**The distance to the site's neighbours, change in volume per atom, substitution energy and density of states near the Fermi level of point defects in crystals that contain silicon**

The table below lists the distance to the site's neighbours, change in volume per atom, substitution energy and density of states near the Fermi level of 15 point defects in crystals that contain silicon. All values were calculated with r2SCAN+rVV10 using the unnamed plane-wave code.

```
crystal      crystal structure                      defect  mean distance to neighbours (Å)  change in volume (%)  substitution energy (eV)  DOS within 0.4 eV of the Fermi level (states/eV per atom)
PtSi                      Pnma  Fe-doped, cell of 32 atoms                             2.57                  -1.6                     0.643                                                        0.2
ThOs2Si2                I4/mmm  Ru-doped, cell of 25 atoms                             2.39                  -0.1                    -0.462                                                        0.4
CuRh2Si                Heusler  Ni-doped, cell of 32 atoms                             2.50                   0.0                     0.293                                                        0.4
Ta2Si                   I4/mcm  Ag-doped, cell of 24 atoms                             3.02                   0.0                     2.354                                                        0.5
LaNi2SiSn                 I4mm  As-doped, cell of 25 atoms                             2.43                   0.4                    -0.506                                                        0.7
Cr3Si                    Pm-3n  Ge-doped, cell of 32 atoms                             2.53                   0.5                     0.931                                                        0.6
Hf2Ti5NbSi8               Pmm2  Na-doped, cell of 32 atoms                             2.95                   0.6                     2.275                                                        0.5
LuRu2Si2                I4/mmm  Ge-doped, cell of 25 atoms                             2.42                   0.6                     0.683                                                        0.4
Si7C                      C2/m   B-doped, cell of 32 atoms                             2.08                   0.7                    -0.688                                                        0.1
WSi2                    I4/mmm  Mn-doped, cell of 27 atoms                             2.63                   0.8                     1.314                                                        0.2
NiSi                     P2_13  Ge-doped, cell of 32 atoms                             2.45                   0.9                     0.703                                                        0.3
ThRh2Si2                I4/mmm  Bi-doped, cell of 25 atoms                             2.69                   3.5                     2.530                                                        0.5
CoSi2                 fluorite  Ge-doped, cell of 24 atoms                             2.52                   3.6                     2.534                                                        0.2
HfNi2Si2                I4/mmm  Bi-doped, cell of 25 atoms                             2.52                   4.7                     3.408                                                        0.5
NiSi2                 fluorite  Zr-doped, cell of 24 atoms                             2.62                   6.2                     2.998                                                        0.4
```

The values of the substitution energy extend from -0.688 eV, obtained for B-doped Si7C, up to 3.408 eV, obtained for Bi-doped HfNi2Si2. Crystals with a larger change in volume per atom tend to have a higher substitution energy as well. Comparison of B-doped Si7C with Ag-doped Ta2Si shows a departure from this pattern. The change in volume per atom of B-doped Si7C is larger (0.7 % compared with 0.0 %), whereas its substitution energy is lower (-0.688 eV compared with 2.354 eV).

Only neutral defects are considered, and the atoms added or removed are exchanged with the pure elements.